**The volume per atom and effective electron mass of crystals of four elements**

Calculations with r2SCAN+rVV10 in the unnamed code gave the volume per atom and effective electron mass of 10 crystals of four elements, which are collected in the table below.

```
crystal      structure  volume per atom (Å³)  electron mass (mₑ)
LuPbAsI2         P-6m2                  43.6                 1.2
YPbPI2           P-6m2                  42.9                 1.1
NaY2CuS4          Cmcm                  21.3                 0.7
RbVCrO6           Imma                  12.8                 0.5
Y2SiGeO7            Cm                  13.5                 0.5
ZrCdBr2O2         P4mm                  18.9                 0.4
Y5Sc3In4N12      I-4m2                  13.2                 0.3
Mg5TeSe3S         Imm2                  26.6                 0.3
ZnIn2SnO6           R3                  11.9                 0.2
Cs2GePbI6        Fm-3m                  44.7                 0.1
```

Across these crystals, the effective electron mass varied without any evident pattern with respect to the volume per atom. For the 3 crystals in the table that contain lead, the effective electron mass averaged 0.8 mₑ. The remaining crystals averaged 0.4 mₑ. No crystal in the table exceeded LuPbAsI2 in effective electron mass (1.2 mₑ), and none fell below Cs2GePbI6 (0.1 mₑ).